**Calculated Fermi velocity and volume per atom of crystals that contain silicon**

This report covers 9 crystals that contain silicon. Their Fermi velocity and volume per atom were obtained from optB88-vdW calculations carried out in CP2K and are given in the following table. Unlike the other columns, the mean atomic mass was not calculated but derived from the formula.

| crystal | structure | mean Fermi velocity (×10⁵ m/s) | mean atomic mass (u) | volume per atom (Å³) |
|---|---|---|---|---|
| MoSiC2 | R3m | 3.02 | 37.0 | 11.81 |
| ZrTiSi2 | Pmmm | 4.00 | 48.8 | 16.71 |
| SiSn | R-3m | 4.37 | 73.4 | 28.19 |
| ZrSi | Cmmm | 4.45 | 59.7 | 18.59 |
| WSi | WC type | 4.89 | 106.0 | 15.20 |
| SiPb3 | R3m | 5.89 | 162.4 | 38.07 |
| NiSi2 | fluorite | 7.12 | 38.3 | 13.63 |
| CoSi2 | fluorite | 7.32 | 38.4 | 12.94 |
| Pt2Si | I4/mmm | 10.42 | 139.4 | 15.93 |

Crystals with a larger volume per atom tend to have a higher mean atomic mass as well, although the relation is not strict. One departure from the trend concerns ZrTiSi2 and WSi. With a volume per atom of 16.71 Å³, ZrTiSi2 lies above WSi at 15.20 Å³, but its mean atomic mass, 48.8 u, is lower than that of WSi, 106.0 u. Among all entries, the volume per atom is largest for SiPb3, with 38.07 Å³, and smallest for MoSiC2, with 11.81 Å³.